Calculated surface energy and mean nearest-neighbour distance for films with (010) faces

For 10 films with (010) faces, surface energy and mean nearest-neighbour distance as calculated with SevenNet-l3i5 using SevenNet 0.13.0.

```
crystal          crystal structure    film  surface energy (J/m²)  mean nearest-neighbour distance (Å)
TiSi(010)                     Cmmm  16.4 Å                  1.224                                2.636
ZnAl2Ga2Pt(010)                R3m   6.3 Å                  0.928                                2.539
Mg2TeS(010)                     Cm   8.7 Å                  0.320                                2.507
Ga2InAs3(010)                 Imm2  12.5 Å                  0.508                                2.499
Pt2SiGe(010)                P2_1/m   7.3 Å                  1.054                                2.433
AlGa2As2P(010)                  Cm   4.0 Å                  0.544                                2.360
WP2(010)                    Cmc2_1  16.8 Å                  0.791                                2.278
Ta2MoCN2(010)                 Amm2   9.1 Å                  2.580                                2.030
TiTaO4(010)                   Cmmm   6.7 Å                  0.518                                1.947
TiO2(010)                     Pnma   3.8 Å                  0.326                                1.825
```

Surface energy and mean nearest-neighbour distance show no clear relation in this table. Surface energy hardly separates Mg2TeS(010) and TiO2(010) (0.320 J/m², 0.326 J/m²), but mean nearest-neighbour distance does (2.507 Å, 1.825 Å). Mean nearest-neighbour distance ranges from 1.825 Å for TiO2(010) to 2.636 Å for TiSi(010).